Calculated density, density of states near the Fermi level and mean nearest-neighbour distance for crystals of three elements

The table lists the density, density of states near the Fermi level and mean nearest-neighbour distance of 8 crystals of three elements, all calculated with AM05 in VASP.

| crystal | density (g/cm³) | DOS within 0.2 eV of the Fermi level (states/eV per atom) | mean nearest-neighbour distance (Å) |
|---|---|---|---|
| Pt2SiGe (P4/mmm) | 13.4 | 0.48 | 2.63 |
| Co2WMo (Cmmm) | 13.2 | 0.61 | 2.60 |
| Hf3TiB4 (Cmmm) | 9.9 | 0.53 | 2.33 |
| LaPbP (P-6m2) | 8.0 | 0.51 | 2.97 |
| Al2Ni3Cu (P-6m2) | 7.1 | 0.47 | 2.37 |
| La2CuO4 (I4/mmm) | 6.8 | 0.16 | 2.19 |
| PdRuSi4 (P4/mmm) | 5.8 | 0.36 | 2.44 |
| NiRuSi4 (R-3m) | 5.5 | 0.35 | 2.35 |

- The density of states near the Fermi level ranges from 0.16 states/eV per atom for La2CuO4 up to 0.61 states/eV per atom for Co2WMo.
- Crystals with a higher density tend to have a higher density of states near the Fermi level as well.
- One exception is Pt2SiGe, which has a higher density than Hf3TiB4 (13.4 g/cm³ against 9.9 g/cm³) but a lower density of states near the Fermi level (0.48 states/eV per atom against 0.53 states/eV per atom).